# Mean nearest-neighbour distance and surface energy across films that contain scandium

We calculated the mean nearest-neighbour distance and surface energy of 16 films that contain scandium with PBE, using the unnamed code, and collect the values below.

```json
[
  {"crystal": "ScNb2VB4(010)", "crystal structure": "Amm2", "film": "5.0 Å", "mean nearest-neighbour distance (Å)": 2.0348, "surface energy (J/m²)": 3.16},
  {"crystal": "Sc3AlN4(010)", "crystal structure": "C2/m", "film": "7.8 Å", "mean nearest-neighbour distance (Å)": 2.0435, "surface energy (J/m²)": 2.59},
  {"crystal": "Y2Sc2InN5(100)", "crystal structure": "C2/m", "film": "9.6 Å", "mean nearest-neighbour distance (Å)": 2.1595, "surface energy (J/m²)": 2.58},
  {"crystal": "Sc2VN3(10-10)", "crystal structure": "P-3m1", "film": "10.7 Å", "mean nearest-neighbour distance (Å)": 2.0647, "surface energy (J/m²)": 2.29},
  {"crystal": "YSc2N3(010)", "crystal structure": "C2/m", "film": "14.8 Å", "mean nearest-neighbour distance (Å)": 2.2157, "surface energy (J/m²)": 2.16},
  {"crystal": "ScNbInC(10-10)", "crystal structure": "P6_3mc", "film": "8.4 Å", "mean nearest-neighbour distance (Å)": 2.3885, "surface energy (J/m²)": 2.03},
  {"crystal": "Sc2Ta2GaAs(110)", "crystal structure": "F222", "film": "9.1 Å", "mean nearest-neighbour distance (Å)": 2.7445, "surface energy (J/m²)": 1.65},
  {"crystal": "ScInN2(11-20)", "crystal structure": "P3m1", "film": "7.1 Å", "mean nearest-neighbour distance (Å)": 2.0688, "surface energy (J/m²)": 1.38},
  {"crystal": "ScAuSn(110)", "crystal structure": "half-Heusler", "film": "11.5 Å", "mean nearest-neighbour distance (Å)": 2.7812, "surface energy (J/m²)": 1.26},
  {"crystal": "ScInO3(11-20)", "crystal structure": "R3c", "film": "10.9 Å", "mean nearest-neighbour distance (Å)": 2.0626, "surface energy (J/m²)": 1.25},
  {"crystal": "Sc2O3(0001)", "crystal structure": "R-3c", "film": "9.6 Å", "mean nearest-neighbour distance (Å)": 2.0343, "surface energy (J/m²)": 1.21},
  {"crystal": "YScPb(100)", "crystal structure": "I4/mmm", "film": "6.7 Å", "mean nearest-neighbour distance (Å)": 3.1396, "surface energy (J/m²)": 1.15},
  {"crystal": "ScAg2(110)", "crystal structure": "I4/mmm", "film": "7.6 Å", "mean nearest-neighbour distance (Å)": 2.8864, "surface energy (J/m²)": 1.07},
  {"crystal": "ScAl2InO6(010)", "crystal structure": "P2_1/c", "film": "7.7 Å", "mean nearest-neighbour distance (Å)": 1.8237, "surface energy (J/m²)": 0.98},
  {"crystal": "La3ScGe3(11-20)", "crystal structure": "P-6m2", "film": "9.4 Å", "mean nearest-neighbour distance (Å)": 2.8644, "surface energy (J/m²)": 0.94},
  {"crystal": "ScPO4(100)", "crystal structure": "I-4", "film": "5.7 Å", "mean nearest-neighbour distance (Å)": 1.6206, "surface energy (J/m²)": 0.35}
]
```

We find no clear link between the surface energy and the mean nearest-neighbour distance for this set of crystals. A similar surface energy does not guarantee a similar mean nearest-neighbour distance. ScAuSn(110) and ScInO3(11-20) have surface energies of 1.26 J/m² and 1.25 J/m² but mean nearest-neighbour distances of 2.7812 Å and 2.0626 Å.

The 4 crystals that contain oxygen have a mean surface energy of 0.95 J/m², the others one of 1.85 J/m². The surface energy spans from 0.35 J/m² for ScPO4(100) to 3.16 J/m² for ScNb2VB4(010).